Here are 11 point defects in crystals that contain oxygen together with their gap between filled and empty levels, defect formation energy and outward shift of the neighbours. These values are calculated, not measured: the method is PBEsol, and the program is the unnamed code.

| crystal | crystal structure | defect | gap between filled and empty levels (eV) | defect formation energy (eV) | mean outward shift of neighbours (Å) |
|---|---|---|---|---|---|
| ScTaO4 | P2/c | Ta-on-Sc antisite, cell of 24 atoms | 0.0 | 4.6 | -0.06 |
| NaLaZr2O6 | Imm2 | La vacancy, cell of 39 atoms | 0.0 | 11.9 | 0.46 |
| In2Ag3BiO6 | C2/m | O vacancy (site 2 of 2), cell of 35 atoms | 1.0 | 3.3 | -0.21 |
| LuScSi2O7 | C2 | Si vacancy, cell of 32 atoms | 0.1 | 15.8 | 0.14 |
| SrLu2O4 | Cmcm | Lu-on-Sr antisite, cell of 28 atoms | 0.0 | 0.5 | -0.19 |
| BaScIO2 | Cmcm | I vacancy, cell of 29 atoms | 0.0 | 3.4 | -0.02 |
| K3NbO8 | I-42m | O vacancy (3-fold site), cell of 23 atoms | 2.7 | 0.0 | -0.76 |
| Li3BiO4 | P2/c | Li vacancy (site 2 of 3), cell of 31 atoms | 0.0 | 4.9 | 0.12 |
| ScZnInO4 | R3m | In-on-Zn antisite, cell of 49 atoms | 0.0 | 0.6 | 0.08 |
| ZnGa2O4 | spinel | O vacancy, cell of 27 atoms | 1.2 | 4.9 | -0.10 |
| MgCdSiSnO6 | R3 | Mg vacancy, cell of 69 atoms | 0.0 | 8.2 | 0.11 |

The defect formation energy ranges from 0.0 eV for the O vacancy in K3NbO8 up to 15.8 eV for the Si vacancy in LuScSi2O7. As a rule, defect formation energy and outward shift of the neighbours move together in this table. A higher defect formation energy tends to come with a larger outward shift of the neighbours, though not in every case. An exception appears with the O vacancy in ZnGa2O4 and the In-on-Zn antisite in ScZnInO4. Although the O vacancy in ZnGa2O4 has the higher defect formation energy (4.9 eV against 0.6 eV), its outward shift of the neighbours of -0.10 Å is smaller than the 0.08 Å of the In-on-Zn antisite in ScZnInO4. All defects here are neutral. Their energies refer to atoms exchanged with the pure elements.